Here are 7 crystals that contain tellurium with their refractive index at 193 nm and band gap. Every value comes from a WC calculation run in GPAW.

```
crystal            refractive index at 193 nm  band gap (eV)
TeO2 (P4_12_12)                           2.0          2.900
Al2TeSeS (Cc)                             1.9          2.448
AlGaTeSeS (Cc)                            1.8          1.795
Ga2TeSeS (Cc)                             1.8          1.681
Ag4TeSe5 (I4/m)                           1.1          0.000
Ag4TeS5 (I4/m)                            1.3          0.000
Ag4TeSe2S3 (C2/m)                         1.2          0.000
```

No crystal in the table exceeds the refractive index at 193 nm of TeO2, at 2.0, and none falls below that of Ag4TeSe5, at 1.1. Here refractive index at 193 nm and band gap go hand in hand. Where the refractive index at 193 nm is higher, the band gap is usually larger too. Split the table in two. The 3 crystals that contain silver average 1.2 in refractive index at 193 nm, the others 1.9. Whether all of these crystals can be made remains an open question that calculations of this kind do not answer, and some exist only on paper.